### Calculated minimum direct gap and mean nearest-neighbour distance for single layers

This report covers 17 single layers. Their minimum direct gap and mean nearest-neighbour distance were obtained from RPBE calculations carried out with GPAW.

```
crystal    minimum direct gap (eV)  mean nearest-neighbour distance (Å)
HfPtTe2S2                    0.421                                2.566
TiS2                         0.502                                2.449
ScInTe3                      0.539                                2.851
TiTeSe                       0.684                                2.671
ScInSe3                      0.760                                2.627
B3P2N                        0.954                                1.606
SbAsSe3                      0.981                                2.774
BiSbSe3                      1.098                                2.904
Hf2SeS3                      1.148                                2.593
SnSe2                        1.155                                2.762
MoTeSe                       1.202                                2.625
ScInS3                       1.202                                2.489
ZrSeS                        1.317                                2.631
SnSeS                        1.419                                2.674
Mo2SeS3                      1.529                                2.443
HfSeS                        1.712                                2.619
Hf3SeS5                      1.832                                2.588
```

Sorted from the largest minimum direct gap to the smallest minimum direct gap, the list starts with Hf3SeS5 at 1.832 eV and ends with HfPtTe2S2 at 0.421 eV. In this table the minimum direct gap and the mean nearest-neighbour distance show no clear relation to each other.